The band gaps of crystals of space group I4_1/amd

We calculated the band gaps of 6 crystals of space group I4_1/amd with MS2 in VASP, and the results are listed below. The atomic positions and cell shapes were relaxed in advance, using r2SCAN. Keep in mind that the mean atomic mass column is taken from the formula, not from the calculations.

```
crystal  band gap (eV)  mean atomic mass (u)
YVSe4            0.605                  76.0
MoB              0.000                  53.4
SrSi2            0.000                  47.9
YVS4             0.940                  44.7
YAsO4            4.436                  38.0
YVO4             3.242                  34.0
```

With only one element changing down its group, the band gap drops steadily: YVO4 3.242 eV, YVS4 0.940 eV, YVSe4 0.605 eV. If you sort the crystals by mean atomic mass, the band gap generally falls as you go, if not at every single step. Not all crystals follow this pattern. The mean atomic mass is higher for YVSe4 (76.0 u) than for SrSi2 (47.9 u), whereas the band gap of YVSe4 (0.605 eV) is larger than that of SrSi2 (0.000 eV).